**The minimum direct gap, electron affinity and ionisation energy of films that contain selenium from calculation**

Using VASP 6.6.1 and PBE+rVV10L, we determined the minimum direct gap, electron affinity and ionisation energy of 6 films that contain selenium. The table summarizes these results. Structural relaxation had been performed beforehand with PBEsol.

| crystal | crystal structure | film | minimum direct gap (eV) | electron affinity (eV) | ionisation energy (eV) |
|---|---|---|---|---|---|
| SnPb5Se6(010) | C2/m | 12.9 Å | 0.6 | 3.8 | 4.3 |
| Sn3Te2Se(11-20) | P-3m1 | 8.7 Å | 0.6 | 4.0 | 4.5 |
| Pb3Te2Se(110) | I4/mmm | 12.7 Å | 1.0 | 3.6 | 4.6 |
| Pb2SeS(11-20) | P3m1 | 10.1 Å | 1.4 | 3.0 | 4.4 |
| BaSe(001) | rock salt | 9.9 Å | 1.8 | 2.4 | 4.2 |
| BeSe(110) | zinc blende | 3.6 Å | 3.9 | 2.9 | 6.3 |

The data showed a general tendency for the minimum direct gap to be smaller where the electron affinity was larger. The tendency did not hold for BeSe(110) compared with BaSe(001): with a larger electron affinity (2.9 eV against 2.4 eV), BeSe(110) had a larger minimum direct gap, 3.9 eV against 1.8 eV.